**Crystals of space group Pmc2_1 that contain boron: calculated lattice parameter c and lattice parameter b**

The lattice parameter c and lattice parameter b of 10 crystals of space group Pmc2_1 that contain boron were calculated with PBEsol, using GPAW, and are collected in the table.

| crystal | c (Å) | b (Å) |
|---|---|---|
| HfTiBC | 6.13 | 4.831 |
| AlBN2 | 4.56 | 5.023 |
| FeMoB2 | 5.67 | 4.327 |
| AlBP2 | 5.82 | 6.241 |
| AlBPN | 5.00 | 5.726 |
| MnFeB2 | 5.37 | 4.034 |
| HfTiB2 | 6.29 | 4.739 |
| FeCoB2 | 5.22 | 3.918 |
| CrFeB2 | 5.44 | 4.078 |
| FeNiB2 | 5.20 | 3.908 |

The lattice parameter b shows no systematic dependence on the lattice parameter c among these crystals. The smallest lattice parameter c in the table is that of AlBN2 (4.56 Å), and the largest lattice parameter c is that of HfTiB2 (6.29 Å). For the 3 crystals that contain aluminium, the lattice parameter c averages 5.13 Å. The other crystals average 5.62 Å.